Films that contain scandium: electron affinity, band gap and ionisation energy

I ran PBEsol calculations in VASP for 17 films that contain scandium, and the table gives the resulting electron affinity, band gap and ionisation energy.

| crystal | crystal structure | film | electron affinity (eV) | band gap (eV) | ionisation energy (eV) |
|---|---|---|---|---|---|
| YSc2Cu3O6(11-20) | – | 10 Å, Y at the surface | 1.447 | 1.9 | 3.36 |
| Sc4AlN5(110) | I4/m | 4.9 Å | 2.080 | 1.4 | 3.43 |
| Y2Sc3N5(010) | Immm | 4.7 Å | 2.665 | 0.4 | 3.10 |
| ScAlGaN3(11-20) | P3m1 | 6.4 Å | 2.739 | 2.0 | 4.69 |
| Sc3AlN4(010) | P2_1/m | 7.7 Å | 2.988 | 0.5 | 3.44 |
| Sc3AlInN5(110) | I4mm | 4.5 Å | 3.131 | 0.7 | 3.82 |
| Sc2InN3(001) | Immm | 14.4 Å | 3.424 | 0.3 | 3.72 |
| Sc2AlInN4(11-20) | R-3m | 4.7 Å | 3.466 | 0.4 | 3.88 |
| Sc2AlIn3N6(010) | C2/m | 14.4 Å | 3.492 | 0.4 | 3.91 |
| ScAlTeC(11-20) | R3m | 3.8 Å | 3.696 | 1.4 | 5.12 |
| ScGaO3(001) | Pnma | 7.5 Å | 3.717 | 2.9 | 6.59 |
| ScIn2Cu3O6(010) | C2/m | 9.8 Å | 3.764 | 0.7 | 4.47 |
| ScTlSe2(11-20) | R-3m | 5.9 Å | 3.875 | 0.6 | 4.44 |
| ScCuS2(11-20) | P3m1 | 9.3 Å | 3.891 | 1.0 | 4.91 |
| Sc2Ge2Te3Se2(010) | Cm | 11.4 Å | 3.965 | 0.8 | 4.74 |
| Y6Sc3Al3Se4O14(11-20) | – | 8 Å, Se at the surface | 4.226 | 2.5 | 6.74 |
| ScInSe3(11-20) | P6_3/mmc | 6.5 Å | 4.443 | 0.8 | 5.21 |

At the upper end of the electron affinity values is ScInSe3(11-20) with 4.443 eV. At the lower end is YSc2Cu3O6(11-20) with 1.447 eV. As a rule, though not without exceptions, a higher ionisation energy goes together with a larger electron affinity in this table. Compare ScAlGaN3(11-20) with Sc2AlInN4(11-20). The ionisation energy is 4.69 eV for ScAlGaN3(11-20) and 3.88 eV for Sc2AlInN4(11-20), so it is higher for ScAlGaN3(11-20), yet the electron affinity of ScAlGaN3(11-20), 2.739 eV, is smaller than the 3.466 eV of Sc2AlInN4(11-20). ScGaO3(001) and Sc2Ge2Te3Se2(010) do not follow the tendency either. For ScGaO3(001) the ionisation energy is higher (6.59 eV, as opposed to 4.74 eV for Sc2Ge2Te3Se2(010)), whereas its electron affinity is smaller, 3.717 eV compared with 3.965 eV. With ionisation energies of 4.69 eV and 4.74 eV, ScAlGaN3(11-20) and Sc2Ge2Te3Se2(010) hardly differ in this respect, whereas their electron affinities of 2.739 eV and 3.965 eV do. Of the crystals listed, 4 contain selenium. Their mean electron affinity is 4.127 eV, while the others have a mean of 3.115 eV.